**Table of mean nearest-neighbour distance and work function for films that contain copper**

Here we compare 13 films that contain copper. For each one the table gives the mean nearest-neighbour distance and work function. The values come from PBEsol calculations in Quantum ESPRESSO 7.5.

```
crystal,crystal structure,film,mean nearest-neighbour distance (Å),work function (eV)
Ba2CuO3(001),Immm,19.5 Å,2.183,1.7
Y3CuAu(100),–,"8 Å, Cu at the surface",2.818,3.3
LaCu2(11-20),P6/mmm,10.7 Å,2.634,3.4
NbCu(11-20),NiAs type,4.0 Å,2.435,4.3
ZnAl4Cu(100),I422,9.1 Å,2.494,4.3
Al3Cu2(0001),P-3m1,15.0 Å,2.470,4.3
CuPtSn2(010),Pnnm,10.5 Å,2.635,4.5
Al3Cu(110),P4/mmm,3.9 Å,2.608,4.5
Cu3Sn(0001),P6_3/mmc,4.2 Å,2.581,4.5
ZrCuSi2(100),P4/nmm,3.7 Å,2.361,4.7
Al2NiCu(110),P4/mmm,4.1 Å,2.464,4.8
NiCuSe2S2(110),P2/m,5.8 Å,2.265,5.1
CuAu3(111),–,"9 Å, Au at the surface",2.747,5.1
```

Compare the work function with the mean nearest-neighbour distance. No clear trend links them in this set. The mean nearest-neighbour distance ranges from 2.183 Å for Ba2CuO3(001) to 2.818 Å for Y3CuAu(100).